Calculated surface energy and mean nearest-neighbour distance of films that contain nickel

The table lists the surface energy and mean nearest-neighbour distance of 17 films that contain nickel, which I calculated with PET-OMat-S in UPET 0.3.1.

\begin{tabular}{lrrrr}
\hline
crystal & crystal structure & film & surface energy (J/m²) & mean nearest-neighbour distance (Å) \\
\hline
NiSi(001) & Pnma & 8.4 Å & 1.811 & 2.28 \\
NiGe(010) & Pnma & 3.5 Å & 1.088 & 2.35 \\
Ni2Cu(11-20) & CdI2 type & 5.0 Å & 2.241 & 2.41 \\
MnNi3(311) & Cu3Au type & 5.3 Å & 2.462 & 2.43 \\
CoNi6(100) & C2/m & 9.9 Å & 2.332 & 2.43 \\
NiRuSi2(110) & P4/mmm & 6.2 Å & 0.954 & 2.45 \\
CoNi2(100) & C2/m & 12.0 Å & 2.162 & 2.45 \\
Al5Ni4Pt(110) & P4/mmm & 8.2 Å & 1.431 & 2.47 \\
SrNi2Ge2(101) & I4/mmm & 11.5 Å & 0.918 & 2.48 \\
VNi2(010) & Immm & 5.3 Å & 2.817 & 2.49 \\
NiCu(110) & P4/mmm & 15.7 Å & 2.035 & 2.49 \\
NiPd2RuGe2(001) & P-4m2 & 13.0 Å & 1.073 & 2.49 \\
Al6NiPt3(11-20) & P3m1 & 4.2 Å & 1.376 & 2.50 \\
Ni4ReMo(100) & C2/m & 3.8 Å & 2.470 & 2.52 \\
NbNi3(100) & I4/mmm & 5.5 Å & 2.526 & 2.52 \\
MgNiBi(110) & half-Heusler & 8.9 Å & 0.786 & 2.61 \\
NiAg2Sn(100) & P4/nmm & 8.4 Å & 0.828 & 2.67 \\
\hline
\end{tabular}

The surface energy and the mean nearest-neighbour distance do not appear to be related in any clear way here. Of all entries, NiAg2Sn(100) shows the largest mean nearest-neighbour distance, at 2.67 Å, while the smallest mean nearest-neighbour distance belongs to NiSi(001), at 2.28 Å.